Crystals that contain manganese, computed maximum atomic spin moment and volume per atom

For 9 crystals that contain manganese, maximum atomic spin moment and volume per atom were computed. The method was PBE, and the program was VASP. The table shows the results.

| crystal | max. spin moment of an atom (μB) | volume per atom (Å³) |
|---|---|---|
| ScMn2SbO6 (Fm-3m) | 4.57 | 12.7 |
| Mn2Ru3Si3 (Pbam) | 2.26 | 12.8 |
| YNbMn2O6 (Cc) | 4.40 | 13.8 |
| NbMn3Ag2C (Fd-3m) | 3.12 | 14.5 |
| CaMn4Al8 (I4/mmm) | 1.88 | 15.3 |
| LaMn2Ge2 (I4/mmm) | 2.21 | 18.3 |
| Ca4Mn5P5 (Amm2) | 3.49 | 18.3 |
| Hf5MnSn3 (P6_3/mcm) | 0.15 | 20.8 |
| Mn2Tl5Ge5 (Cmcm) | 2.19 | 24.7 |

Sorted by maximum atomic spin moment, the crystals show a mostly falling volume per atom. A crystal with a larger maximum atomic spin moment usually has a smaller volume per atom. Ca4Mn5P5 does not follow this. Its maximum atomic spin moment is larger than that of Mn2Ru3Si3, 3.49 μB against 2.26 μB. Yet its volume per atom is larger: 18.3 Å³ against 12.8 Å³. For LaMn2Ge2 and Mn2Tl5Ge5, the maximum atomic spin moment is close: 2.21 μB and 2.19 μB. The volume per atom, however, is 18.3 Å³ for LaMn2Ge2 and 24.7 Å³ for Mn2Tl5Ge5.

Compared with measurement, PBE usually overestimates volumes slightly. Densities are underestimated slightly as a result.